Results for crystals of space group P6_3/mmc: maximum zone-centre phonon frequency without LO shift, mean nearest-neighbour distance and Debye temperature

This table contains 8 crystals of space group P6_3/mmc. Their maximum zone-centre phonon frequency without LO shift, mean nearest-neighbour distance and Debye temperature were not taken from experiment but calculated with LDA in GPAW 26.7.0.

```
crystal  max. phonon at Γ, no LO shift (cm⁻¹)  mean nearest-neighbour distance (Å)  elastic Debye temperature (K)
NaAuSe                                    163                               2.7427                         154.73
SrAgAs                                    192                               2.8010                         282.26
Al                                        321                               2.8125                         435.94
BaLiBi                                    328                               3.0973                         207.72
BaLiAs                                    351                               2.8831                         285.18
KNbO2                                     679                               2.2278                         623.62
TiBeSi                                    717                               2.2742                         776.08
TaBeSi                                    734                               2.2802                         520.68
```

Among the listed crystals, the Debye temperature of TiBeSi is highest and that of NaAuSe is lowest, with 776.08 K and 154.73 K respectively. Crystals with a higher maximum zone-centre phonon frequency without LO shift tend to have a higher Debye temperature as well. One deviation is found for BaLiBi and SrAgAs. The maximum zone-centre phonon frequency without LO shift is 328 cm⁻¹ for BaLiBi and 192 cm⁻¹ for SrAgAs, while the Debye temperature is 207.72 K and 282.26 K, so the Debye temperature of BaLiBi is lower despite its higher maximum zone-centre phonon frequency without LO shift.